### Minimum direct gaps of crystals that contain oxygen

Here we look at 8 crystals that contain oxygen. Their minimum direct gaps were calculated with mBJ, using VASP 6.6.1, and are given in the table. The geometries were relaxed first, using r2SCAN, and then kept fixed for these calculations. The mean atomic mass in the table is not a calculated result, since it follows directly from the formula.

| crystal | structure | mean atomic mass (u) | minimum direct gap (eV) |
|---|---|---|---|
| Ba2Bi2O5 | P2_1/c | 86 | 2.838 |
| BiOF | P4/nmm | 81 | 4.753 |
| ZrTiSnPb3O9 | Cm | 68 | 3.645 |
| YInCd2O5 | P6_3/mmc | 57 | 2.695 |
| BaSrZr2O6 | Cmcm | 50 | 4.378 |
| AlGa2Ag3O6 | C2/m | 49 | 2.044 |
| SiGe2SnO8 | Imm2 | 35 | 3.644 |
| Na2H3CO4F | P2_1/m | 13 | 8.546 |

Comparing the minimum direct gap with the mean atomic mass does not show a clear pattern for these crystals. The largest minimum direct gap we found belongs to Na2H3CO4F, at 8.546 eV. The smallest belongs to AlGa2Ag3O6, at 2.044 eV.